## The density and mean nearest-neighbour distance of crystals that contain hafnium

For 11 crystals that contain hafnium, the density and mean nearest-neighbour distance were calculated with RPBE, using SIESTA, and are collected in the table below. Note on the mass column: these values follow from the formulas and are not calculated results.

```
crystal      structure  density (g/cm³)  mean nearest-neighbour distance (Å)  mean atomic mass (u)
HfTiV2O8            P2            5.137                                1.933                    38
LiYZrHfO6          I-4            5.770                                2.168                    46
HfMoO5              Pm            5.902                                1.898                    51
HfTi3N2           Amm2            7.168                                2.126                    58
HfSnO4           P-4m2            8.247                                2.076                    60
HfTiN2          P4/mmm            9.586                                2.221                    64
HfO2          P4_2/nmc            9.992                                2.073                    70
Hf2Cu           I4/mmm           12.036                                2.879                   140
Hf2Ag           I4/mmm           12.054                                3.055                   155
HfN          rock salt           13.337                                2.288                    96
HfW2       cubic Laves           16.093                                2.867                   182
```

On the whole, the mean nearest-neighbour distance and the mean atomic mass rise together: where the mean nearest-neighbour distance is larger, the mean atomic mass is mostly higher too. Compare LiYZrHfO6 with HfO2: the mean nearest-neighbour distance is larger for LiYZrHfO6 (2.168 Å) than for HfO2 (2.073 Å), while the mean atomic mass of LiYZrHfO6 (46 u) is lower than that of HfO2 (70 u). This is an exception to the tendency. With 3.055 Å, the mean nearest-neighbour distance of Hf2Ag is the largest in the table. The mean nearest-neighbour distance of HfMoO5, 1.898 Å, is the smallest.